Calculated values of density, volume per atom and formation energy are given for 10 crystals of space group Pmm2. The calculations used PBE in VASP.

```
crystal       density (g/cm³)  volume per atom (Å³)  formation energy (eV/atom)
GaAg6Bi                   9.7                 19.83                       0.082
Ni3Ag3Sn2                 9.4                 16.21                       0.047
Nb3Co3Ru5Mo              10.4                 14.09                      -0.104
W5MoN6                   14.6                 10.38                      -0.136
YGa2InN4                  7.0                 11.92                      -0.272
LaYNi2C4                  6.2                 13.17                      -0.347
TiVSi2                    4.7                 13.83                      -0.411
ScGeBiTe2Se2              5.8                 30.22                      -0.550
Ca2ZrSnO6                 4.5                 14.13                      -2.661
Sr2ScNbO6                 4.9                 13.73                      -3.091
```

The highest density belongs to W5MoN6 and the lowest density to Ca2ZrSnO6. On the whole, the formation energy rises with the density. For W5MoN6 and GaAg6Bi the order is different: W5MoN6 has the higher density (14.6 g/cm³ versus 9.7 g/cm³), while its formation energy (-0.136 eV/atom) is lower than that of GaAg6Bi (0.082 eV/atom).